# Density and net spin moment per atom of crystals of space group P-6m2

The table below lists 15 crystals of space group P-6m2 with their density and net spin moment per atom, all calculated with PBE in the unnamed plane-wave code.

```
crystal      density (g/cm³)  net moment per atom (μB)
Ni2BrN                 6.851                       0.0
Al2CuHgO4              6.864                       0.0
NiCu2Te3               6.340                       0.0
NiCu2Se3               5.871                       0.1
Sc2Ni2Br3N3            4.817                       0.2
Sc2Ni2N3Cl3            3.873                       0.2
Ca3VAs2C               3.511                       0.3
CsRbNi2Cl6             3.342                       0.4
LaDyRu6B3C             9.916                       0.4
Mn2In2N3Cl3            4.749                       0.7
Sc2Fe2N3Cl3            3.645                       0.7
Co4PtGe               11.157                       1.0
Fe7Si4                 6.394                       1.0
Fe7Ge4                 7.956                       1.2
Eu3BiP                 5.836                       4.2
```

Of all entries, Co4PtGe has the highest density (11.157 g/cm³), while the density of CsRbNi2Cl6 is lowest (3.342 g/cm³). In this table the net spin moment per atom and the density show no clear relation. Split the table into the 4 crystals that contain chlorine and the others: the mean density is 3.902 g/cm³ for the first group and 6.865 g/cm³ for the second. Volumes from PBE usually come out slightly larger than measured ones, which makes the densities slightly too low.